For 21 crystals of space group P3m1, the mean nearest-neighbour distance and density were calculated with PBEsol using ABINIT 10.8.3, and the table gives the results. Of the quantities shown, the mean atomic mass is the one set by the formula alone. These calculations say nothing about whether each crystal can be made, and some of them exist only on paper.

```json
[
  {"crystal": "Al2BN3", "mean nearest-neighbour distance (Å)": 1.72, "density (g/cm³)": 3.3, "mean atomic mass (u)": 17.80},
  {"crystal": "GeSiC2", "mean nearest-neighbour distance (Å)": 1.91, "density (g/cm³)": 4.7, "mean atomic mass (u)": 31.18},
  {"crystal": "Si3SnC4", "mean nearest-neighbour distance (Å)": 1.90, "density (g/cm³)": 4.5, "mean atomic mass (u)": 31.38},
  {"crystal": "Si11Ge", "mean nearest-neighbour distance (Å)": 2.35, "density (g/cm³)": 2.6, "mean atomic mass (u)": 31.80},
  {"crystal": "Sc2GaN3", "mean nearest-neighbour distance (Å)": 2.02, "density (g/cm³)": 4.2, "mean atomic mass (u)": 33.61},
  {"crystal": "Al2GaP3", "mean nearest-neighbour distance (Å)": 2.36, "density (g/cm³)": 2.9, "mean atomic mass (u)": 36.10},
  {"crystal": "AlGa2PN2", "mean nearest-neighbour distance (Å)": 1.99, "density (g/cm³)": 4.5, "mean atomic mass (u)": 37.57},
  {"crystal": "Mg2Zn2SeS3", "mean nearest-neighbour distance (Å)": 2.37, "density (g/cm³)": 3.4, "mean atomic mass (u)": 44.32},
  {"crystal": "AlGaInP3", "mean nearest-neighbour distance (Å)": 2.39, "density (g/cm³)": 3.8, "mean atomic mass (u)": 50.74},
  {"crystal": "AlIn3N4", "mean nearest-neighbour distance (Å)": 2.05, "density (g/cm³)": 6.2, "mean atomic mass (u)": 53.43},
  {"crystal": "Al2Ga2SbAs3", "mean nearest-neighbour distance (Å)": 2.48, "density (g/cm³)": 4.6, "mean atomic mass (u)": 67.49},
  {"crystal": "AlGaInAs3", "mean nearest-neighbour distance (Å)": 2.48, "density (g/cm³)": 4.9, "mean atomic mass (u)": 72.72},
  {"crystal": "V2GeSn", "mean nearest-neighbour distance (Å)": 2.52, "density (g/cm³)": 6.5, "mean atomic mass (u)": 73.31},
  {"crystal": "Al2GaSb2As", "mean nearest-neighbour distance (Å)": 2.56, "density (g/cm³)": 4.5, "mean atomic mass (u)": 73.69},
  {"crystal": "AlGePbH", "mean nearest-neighbour distance (Å)": 2.11, "density (g/cm³)": 7.0, "mean atomic mass (u)": 76.95},
  {"crystal": "Ge7Sn", "mean nearest-neighbour distance (Å)": 2.49, "density (g/cm³)": 5.4, "mean atomic mass (u)": 78.39},
  {"crystal": "HfNbMo2C2", "mean nearest-neighbour distance (Å)": 2.15, "density (g/cm³)": 10.1, "mean atomic mass (u)": 81.22},
  {"crystal": "In6As5P", "mean nearest-neighbour distance (Å)": 2.61, "density (g/cm³)": 5.5, "mean atomic mass (u)": 91.21},
  {"crystal": "Cd5HgSe4S2", "mean nearest-neighbour distance (Å)": 2.59, "density (g/cm³)": 5.8, "mean atomic mass (u)": 95.22},
  {"crystal": "GaIn2Sb3", "mean nearest-neighbour distance (Å)": 2.73, "density (g/cm³)": 5.6, "mean atomic mass (u)": 110.77},
  {"crystal": "ZnHg2Te3", "mean nearest-neighbour distance (Å)": 2.73, "density (g/cm³)": 7.2, "mean atomic mass (u)": 141.56}
]
```

The mean nearest-neighbour distance and the mean atomic mass mostly rise together across the table. Compare Al2Ga2SbAs3 with HfNbMo2C2: the mean nearest-neighbour distance is 2.48 Å against 2.15 Å, while the mean atomic mass is 67.49 u against 81.22 u, so Al2Ga2SbAs3 has the lower mean atomic mass despite the larger mean nearest-neighbour distance.